### Results on maximum atomic spin moment and band gap for crystals that contain nickel

For 7 crystals that contain nickel, the maximum atomic spin moment and band gap have been calculated with mBJ, using VASP 6.6.1. The results are collected in the table below. The geometries were not relaxed in the present calculations. They had been relaxed earlier with r2SCAN.

| crystal | max. spin moment of an atom (μB) | band gap (eV) |
|---|---|---|
| NiWPb2O6 (Fm-3m) | 1.799 | 3.002 |
| Ca2NiWO6 (I4/m) | 1.788 | 2.945 |
| NiWPb2O6 (I4/m) | 1.804 | 3.084 |
| HfNiO3 (R3c) | 1.769 | 4.973 |
| HfTiNi2O6 (R3) | 1.796 | 3.388 |
| TiNiO3 (R3c) | 1.756 | 2.851 |
| ZrNiO3 (R3c) | 1.761 | 4.291 |

- The band gap ranges from 2.851 eV for TiNiO3 to 4.973 eV for HfNiO3.
- The data do not show any evident connection between the band gap and the maximum atomic spin moment.
- For the 3 entries that contain tungsten, the mean band gap amounts to 3.010 eV, as against 3.876 eV for the remainder.
- In the series TiNiO3 2.851 eV, ZrNiO3 4.291 eV, HfNiO3 4.973 eV, only one element changes, moving down a single group of the periodic table, and the band gap rises at each step.